Calculated band gap and effective electron mass of crystals that contain germanium

The following table gives the band gap and effective electron mass of 7 crystals that contain germanium, as calculated in VASP 6.6.1 with SCAN. All calculations used structures that had been relaxed beforehand with PBE. No calculation was needed for the mean atomic mass, since it follows from the formula. Whether all of these crystals can be made is not something these calculations can tell. Some of them are known only on paper.

| crystal | mean atomic mass (u) | band gap (eV) | electron mass (mₑ) |
|---|---|---|---|
| Ge4Te3Se (R3m) | 94.04 | 0.4 | 0.15 |
| SiGe2PbO8 (P2) | 42.38 | 1.2 | 0.19 |
| Ge4TeSe3 (R3m) | 81.88 | 0.4 | 0.27 |
| In2SiGeO7 (Cm) | 40.21 | 2.7 | 0.30 |
| GeSn2Te2Se (P3m1) | 107.37 | 0.4 | 0.33 |
| HfSiGe2O8 (P2) | 39.99 | 3.3 | 0.39 |
| Si4GeSnO12 (C2) | 27.54 | 4.2 | 0.60 |

The mean band gap is 0.4 eV for the 3 crystals that contain selenium, and 2.9 eV for all the others. In most cases, a larger band gap goes together with a lower mean atomic mass.